Below are band gaps for 13 crystals that contain tellurium. They come from calculations with LC-ωPBE, carried out in VASP. These calculations start from structures relaxed earlier with r2SCAN. The mean atomic mass needs no calculation, since it follows from the formula of each crystal.

```
crystal	band gap (eV)	mean atomic mass (u)
HgTe (zinc blende)	4.115	164.1
ZnHg3Te4 (P-43m)	4.728	147.2
HgZnTe2 (P-4m2)	5.261	130.3
Cd2TeS (R3m)	5.355	96.1
Zn2TeS (R3m)	5.854	72.6
Zn3HgTe4 (P-43m)	5.938	113.4
CdTe (zinc blende)	6.030	120.0
Y3AgAs2Te2 (P-4m2)	6.045	97.5
SiTe2 (I-42d)	6.095	94.4
ZnTe (zinc blende)	6.717	96.5
Ca2TeS (R-3m)	6.748	60.0
Sr2TeS (R-3m)	6.978	83.7
Zn5Te4Se (Cm)	7.091	91.6
```

Zn5Te4Se has the largest band gap here, at 7.091 eV, and HgTe the smallest, at 4.115 eV. There is a tendency for the band gap to go down as the mean atomic mass goes up, with some exceptions.

For ZnTe and Zn2TeS the order is different: ZnTe has the higher mean atomic mass (96.5 u versus 72.6 u), while its band gap (6.717 eV) is larger than that of Zn2TeS (5.854 eV). A pair close in mean atomic mass but not in band gap is Cd2TeS and ZnTe: mean atomic mass 96.1 u and 96.5 u, band gap 5.355 eV and 6.717 eV.